Calculated lattice parameter a and band gap of crystals of space group P2_13

Calculations with LAK in VASP 6.6.1 provided the lattice parameter a and band gap for the 10 crystals of space group P2_13 in the following table.

| crystal | a (Å) | band gap (eV) |
|---|---|---|
| IrSbTe | 6.5347 | 1.1 |
| IrSbSe | 6.3194 | 1.5 |
| NbGe | 5.1889 | 0.0 |
| GaPt | 4.9756 | 0.0 |
| RuGe | 4.9191 | 0.3 |
| AlPt | 4.9040 | 0.0 |
| OsSi | 4.7834 | 0.7 |
| IrSi | 4.7568 | 0.0 |
| RuSi | 4.7459 | 0.4 |
| FeSi | 4.4362 | 0.6 |

With almost equal lattice parameter a, 4.7834 Å for OsSi and 4.7568 Å for IrSi, the two differ clearly in band gap: 0.7 eV against 0.0 eV. In this set of crystals, the band gap does not follow the lattice parameter a in any clear way. Taking only the 3 crystals that contain iridium, the mean band gap comes to 0.9 eV. The remaining crystals give 0.3 eV.